For 11 crystals of space group Cm we calculated the density, mean nearest-neighbour distance and formation energy with PBE, running the unnamed code, and the results are summarised below. The mean atomic mass column is derived from the formula and is not a result of the runs.

```
crystal        density (g/cm³)  mean atomic mass (u)  mean nearest-neighbour distance (Å)  formation energy (eV/atom)
BiSb5As6                   6.4                105.61                                 2.68                      0.0371
TaW5N6                    15.7                 98.68                                 2.19                     -0.2475
AlGa2In3As6                5.0                 80.03                                 2.53                     -0.2907
Ga3InAs4                   5.1                 77.96                                 2.51                     -0.2945
Zn4Cd2Te2SeS3              5.0                 76.39                                 2.48                     -0.5740
Al2W3MoN6                 11.0                 65.46                                 2.08                     -0.4453
Al2In6AsN7                 6.0                 57.24                                 2.10                     -0.0735
Ga3InAsPN2                 5.4                 57.24                                 2.12                     -0.1351
Si5GeSn2                   3.8                 56.31                                 2.47                      0.1281
Si8SnC3                    3.1                 31.62                                 2.06                      0.2054
ScAlN2                     3.4                 24.99                                 1.96                     -1.4358
```

At the top end, BiSb5As6 reaches a mean nearest-neighbour distance of 2.68 Å, and at the bottom end ScAlN2 has 1.96 Å. The mean atomic mass generally follows the mean nearest-neighbour distance: where one is larger, the other is usually higher. Compare Si5GeSn2 and Al2W3MoN6: 2.47 Å against 2.08 Å for the mean nearest-neighbour distance, but 56.31 u against 65.46 u for the mean atomic mass, so the mean atomic mass of Si5GeSn2 is lower despite its larger mean nearest-neighbour distance.